Surface energy and ionisation energy for a set of films with (010) faces

This table gives surface energy and ionisation energy for 11 films with (010) faces. None of these values are measured. They come from PBEsol calculations carried out in VASP.

```
crystal,crystal structure,film,surface energy (J/m²),ionisation energy (eV)
Si2GeN4(010),P2_1/m,4.4 Å,2.7,5.973
SrSiN2(010),P2_1/c,7.3 Å,1.6,3.590
OsSe2(010),Pnnm,6.0 Å,1.3,5.036
YNbO4(010),C2/c,16.4 Å,1.3,7.119
TiSiO4(010),Cmmm,9.4 Å,1.3,7.386
Ta2O5(010),Pmmn,13.0 Å,0.8,5.635
In3Sb2As(010),Imm2,6.8 Å,0.5,4.759
AlAuS3(010),Cc,11.3 Å,0.5,6.085
NbVO5(010),Cm,7.4 Å,0.5,6.962
Zn3HgS4(010),Cm,7.7 Å,0.4,6.037
CuAgSnSe3(010),Cm,8.3 Å,0.3,5.165
```

The ionisation energy ranges from 3.590 eV for SrSiN2(010) to 7.386 eV for TiSiO4(010). Knowing the surface energy of a crystal in this table tells you little about its ionisation energy. The mean ionisation energy is 6.776 eV for the 4 crystals that contain oxygen and 5.235 eV for all others.